## Computed values of lattice parameter a and minimum direct gap for crystals of space group Fm-3m that contain oxygen

The table lists the lattice parameter a and minimum direct gap of 8 crystals of space group Fm-3m that contain oxygen, calculated with r2SCAN+D3(BJ) in the unnamed plane-wave code.

| crystal | a (Å) | minimum direct gap (eV) |
|---|---|---|
| Ba2LaSbO6 | 8.64 | 5.0 |
| Ba2YSbO6 | 8.41 | 4.9 |
| Ba2LuSbO6 | 8.34 | 4.5 |
| KLaHf2O6 | 8.20 | 3.3 |
| Ba2TaAlO6 | 7.95 | 4.2 |
| Ba2TiSiO6 | 7.75 | 2.6 |
| Ca2TiSiO6 | 7.39 | 2.9 |
| TiCd2SiO6 | 7.38 | 1.3 |

In general, the minimum direct gap is larger where the lattice parameter a is larger. Although KLaHf2O6 has a larger lattice parameter a than Ba2TaAlO6 (8.20 Å and 7.95 Å), its minimum direct gap of 3.3 eV is smaller than the 4.2 eV of Ba2TaAlO6. For the 3 crystals that contain titanium, the lattice parameter a averages 7.51 Å. The remaining crystals average 8.31 Å. The lattice parameter a of Ca2TiSiO6 (7.39 Å) is close to that of TiCd2SiO6 (7.38 Å). Their minimum direct gap, however, differs clearly, at 2.9 eV and 1.3 eV. The lattice parameter a is largest for Ba2LaSbO6, at 8.64 Å, and smallest for TiCd2SiO6, at 7.38 Å.